This table holds 8 crystals of three elements. For each one it gives the elastic constant C11 and volume per atom, as calculated with EAM in LAMMPS.

```
crystal      structure  C11 (GPa)  volume per atom (Å³)
TaCoW             P3m1        229                 15.27
TiFePd6         P4/mmm        200                 14.84
TiCuAg2           P3m1        155                 16.34
Fe2CoNi            R3m        250                 11.33
AlCoAg    half-Heusler         93                 17.51
Al2CuAg2           R3m        163                 15.96
AlCuPt    half-Heusler        171                 15.33
Ti2NiW          P4/mmm        227                 15.59
```

Fe2CoNi has the highest elastic constant C11 in the table, 250 GPa. AlCoAg has the lowest, 93 GPa. The volume per atom and the elastic constant C11 tend to move in opposite ways. A larger volume per atom usually comes with a lower elastic constant C11. Compare TaCoW and TiFePd6: volume per atom 15.27 Å³ and 14.84 Å³, elastic constant C11 229 GPa and 200 GPa. Here the crystal with the larger volume per atom has the higher elastic constant C11, against the trend. Split the table in two. The 3 crystals that contain silver have a mean elastic constant C11 of 137 GPa. The remaining ones average 215 GPa.